Here are calculated values for 9 crystals of space group R-3m that contain fluorine, covering volume per atom and density, obtained with SevenNet-l3i5 using SevenNet. The mean atomic mass in the table is not a calculated result but follows directly from the formula.

| crystal | volume per atom (Å³) | mean atomic mass (u) | density (g/cm³) |
|---|---|---|---|
| CaSnF4 | 15.5 | 39.1 | 4.2 |
| ZrCdF6 | 10.1 | 39.7 | 6.5 |
| BaGeF6 | 14.6 | 40.5 | 4.6 |
| YAgF4 | 15.5 | 45.5 | 4.9 |
| KBiF4 | 17.7 | 54.0 | 5.1 |
| LaOF | 16.2 | 58.0 | 6.0 |
| CsBiF4 | 20.4 | 69.6 | 5.7 |
| LuOF | 12.6 | 70.0 | 9.2 |
| BiOF | 16.0 | 81.3 | 8.5 |

LuOF has the highest density in the table at 9.2 g/cm³, while CaSnF4 has the lowest at 4.2 g/cm³. There is a general tendency for the density to be higher where the mean atomic mass is higher, with some exceptions. The trend breaks for KBiF4 relative to ZrCdF6, where a higher mean atomic mass (54.0 u rather than 39.7 u) comes with a density that is lower, namely 5.1 g/cm³ rather than 6.5 g/cm³. Although its atoms are heavier, KBiF4 is the less dense of the two because they take up more room, with a volume per atom of 17.7 Å³ against 10.1 Å³ for ZrCdF6. Since density is mean atomic mass divided by volume per atom, the larger volume accounts for it. For CaSnF4 and ZrCdF6 the mean atomic mass is practically the same (39.1 u and 39.7 u), whereas the density comes out at 4.2 g/cm³ and 6.5 g/cm³ respectively. The 3 crystals that contain oxygen have a mean density of 7.9 g/cm³, against 5.2 g/cm³ for the rest.